Crystals that contain titanium: minimum direct gaps

The following table gives minimum direct gaps for 10 crystals that contain titanium, as calculated by VASP at the PBE level. The calculations use structures previously relaxed with PBEsol. Unlike the other columns, mean atomic mass does not come from the calculations but from the formula.

```
crystal	structure	mean atomic mass (u)	minimum direct gap (eV)
ZrTiO4	Pmc2_1	34	3.091
SrCaTiSnO6	Pmmm	39	3.051
BaSrTiPbO6	F-43m	58	1.862
TiO2	P4_2/mnm	27	1.884
TiSi2O6	C222	22	4.269
TiO2	P3_121	27	3.486
Zr2TiGeO8	C222	36	3.021
BaSrZrTiO6	F-43m	46	2.423
Ti2SnPbO6	P4/mmm	52	1.249
ZrTiO4	R-3m	34	1.878
```

The data show a general tendency for mean atomic mass to fall as minimum direct gap rises. One exception: minimum direct gap is 3.051 eV for SrCaTiSnO6 and 1.884 eV for TiO2 (P4_2/mnm), while mean atomic mass is 39 u for SrCaTiSnO6 and 27 u for TiO2 (P4_2/mnm), so the mean atomic mass of SrCaTiSnO6 is higher despite its larger minimum direct gap. Minimum direct gap is almost equal for BaSrTiPbO6 (1.862 eV) and TiO2 (P4_2/mnm) (1.884 eV), whereas mean atomic mass is 58 u and 27 u respectively. Among the crystals listed, minimum direct gap is largest for TiSi2O6 and smallest for Ti2SnPbO6, with 4.269 eV and 1.249 eV respectively.